Computed change in volume per atom and distance to the site's neighbours for antimony-doped crystals that contain lead

Below are 6 antimony-doped crystals that contain lead. For each one the table gives the change in volume per atom and distance to the site's neighbours, as calculated with PBE in CP2K 2026.2.

| crystal | crystal structure | defect | change in volume (%) | mean distance to neighbours (Å) |
|---|---|---|---|---|
| PbS | rock salt | Sb-doped, cell of 32 atoms | 0.10 | 2.9161 |
| Au2Pb | cubic Laves | Sb-doped, cell of 24 atoms | -0.45 | 3.3810 |
| Pb3TeSe2 | P-3m1 | Sb-doped, −1.5% biaxial strain in the (0001) plane, cell of 24 atoms | -0.38 | 3.1525 |
| PbTe | rock salt | Sb-doped, cell of 32 atoms | -0.91 | 3.2159 |
| Pb6Te5Se | C2/m | Sb-doped, cell of 24 atoms | -0.83 | 3.1886 |
| SnPbSeS | Pmm2 | Sb-doped, cell of 32 atoms | 1.21 | 3.1093 |

Of all entries, Sb-doped Au2Pb has the largest distance to the site's neighbours at 3.3810 Å, and Sb-doped PbS has the smallest distance to the site's neighbours at 2.9161 Å. A larger distance to the site's neighbours mostly comes with a smaller change in volume per atom in this table, though not in every case. Exceptions exist. Take Sb-doped Au2Pb: its distance to the site's neighbours, 3.3810 Å, is larger than that of Sb-doped PbTe, 3.2159 Å. Yet its change in volume per atom, -0.45 %, is larger than that of Sb-doped PbTe, -0.91 %.